We calculated the band gap, ionisation energy and electron affinity of 13 films with (11-20) faces with PBE+D3, using GPAW, and collected the results in the table below. The crystal structures were relaxed beforehand with PBEsol.

```
crystal            crystal structure             film  band gap (eV)  ionisation energy (eV)  electron affinity (eV)
GaIn2P3(11-20)                  P3m1            6.1 Å          0.601                     5.2                   4.618
MgGeN2(11-20)                   P3m1            4.8 Å          0.938                     5.2                   4.268
ZnSiN2(11-20)                   P3m1            9.1 Å          1.118                     5.1                   3.995
SnGeSiC(11-20)                  P3m1            3.7 Å          0.762                     4.7                   3.936
Cd2SnTeSe2(11-20)              P-3m1            4.2 Å          1.404                     5.3                   3.851
AlInSbAs(11-20)                  R3m            8.7 Å          0.980                     4.8                   3.801
GaInP2(11-20)                   P3m1            8.0 Å          1.705                     5.4                   3.732
Cd2AsCl(11-20)                  P3m1            4.4 Å          1.834                     5.4                   3.616
AlGa2P3(11-20)                  P3m1            3.9 Å          2.030                     5.6                   3.600
Zn2TeS(11-20)                   P3m1            8.1 Å          2.021                     5.5                   3.444
CdZnS2(11-20)                   P3m1            3.9 Å          2.724                     6.1                   3.417
ZnS(11-20)                  wurtzite            3.8 Å          3.412                     6.3                   2.881
SiC(11-20)                  wurtzite  4.6 Å, H-capped          3.651                     5.5                   1.851
```

The ionisation energy is highest for ZnS(11-20) (6.3 eV) and lowest for SnGeSiC(11-20) (4.7 eV). There is a clear tendency here. Where the ionisation energy is higher, the band gap is usually larger too. GaIn2P3(11-20) and AlInSbAs(11-20) go against this. GaIn2P3(11-20) has the higher ionisation energy (5.2 eV against 4.8 eV), yet its band gap is smaller (0.601 eV against 0.980 eV). In the table, 3 crystals contain sulfur. Their mean ionisation energy is 6.0 eV, compared with 5.2 eV for the rest.